## Calculated change in volume per atom, density of states near the Fermi level and distance to the site's neighbours of point defects in crystals that contain nitrogen

For this report I calculated the change in volume per atom, density of states near the Fermi level and distance to the site's neighbours of 10 point defects in crystals that contain nitrogen, using PBEsol in VASP 6.6.1, and the results are gathered in the table below.

| crystal | crystal structure | defect | change in volume (%) | DOS within 0.4 eV of the Fermi level (states/eV per atom) | mean distance to neighbours (Å) |
|---|---|---|---|---|---|
| AlGa2PN2 | P3m1 | Zn-doped, cell of 36 atoms | -0.16 | 0.1 | 2.130 |
| Al2CuSiN4 | P-6m2 | Li-doped, cell of 32 atoms | -1.15 | 0.2 | 1.827 |
| NbW2CN2 | P-6m2 | Ta-doped, −2.4% biaxial strain in the (0001) plane, cell of 24 atoms | 0.01 | 0.2 | 2.180 |
| TaVN2 | P-6 | 11.1% Nb | -0.06 | 0.2 | 2.155 |
| ZrHf5N6 | P-6m2 | 16.7% B | 3.27 | 0.3 | 2.317 |
| CrWCN | Pmm2 | 25% V | 0.83 | 0.4 | 2.101 |
| Hf2Ti3N5 | C2/m | 25% Zr | 0.44 | 0.4 | 2.220 |
| Zr2Ti3N5 | R-3m | 6.67% P | 3.84 | 0.4 | 2.400 |
| Ta2Mo2CN3 | P3m1 | 12.5% Bi | 3.87 | 0.4 | 2.401 |
| Zr2N | P4_2/mnm | Se-doped, cell of 24 atoms | 5.24 | 0.5 | 2.497 |

There is a general tendency for the change in volume per atom to be larger where the distance to the site's neighbours is larger. One exception concerns Ta-doped NbW2CN2 and CrWCN with 25% V. The distance to the site's neighbours is larger for Ta-doped NbW2CN2 (2.180 Å) than for CrWCN with 25% V (2.101 Å), while the change in volume per atom of Ta-doped NbW2CN2, at 0.01 %, is smaller than that of CrWCN with 25% V, at 0.83 %. Looking at the change in volume per atom, the two ends of the range are Se-doped Zr2N at 5.24 % and Li-doped Al2CuSiN4 at -1.15 %.